The table lists the band gaps of 9 crystals that contain zinc, calculated with HSE06@PBE in GPAW. Structure relaxation was done separately, with PBEsol. The mean atomic mass is not a calculated result but follows from the formula.

| crystal | mean atomic mass (u) | band gap (eV) |
|---|---|---|
| ZnCdHgTe3 (Imm2) | 127 | 1.054 |
| ZnHgSiSe4 (I-4) | 87 | 1.908 |
| ZnCdGe2O6 (R3) | 42 | 3.638 |
| ZnIn2Te4 (I-4) | 115 | 1.583 |
| Zn3Al2GaIn3O12 (Cm) | 41 | 3.507 |
| Sr3CaZn2N4 (Amm2) | 49 | 1.772 |
| Na2Zn2S3 (P2_1/c) | 39 | 3.215 |
| MgZnO2 (P-6m2) | 30 | 3.010 |
| KZnAs (P6_3/mmc) | 60 | 1.216 |

As a rule, a larger band gap goes with a lower mean atomic mass in this table. ZnCdGe2O6 runs against this: its band gap is larger than that of MgZnO2 (3.638 eV against 3.010 eV), but its mean atomic mass is higher (42 u against 30 u). Averaged over the 3 crystals that contain oxygen, the band gap is 3.385 eV. The remaining crystals average 1.791 eV. The band gap is largest for ZnCdGe2O6 (3.638 eV) and smallest for ZnCdHgTe3 (1.054 eV).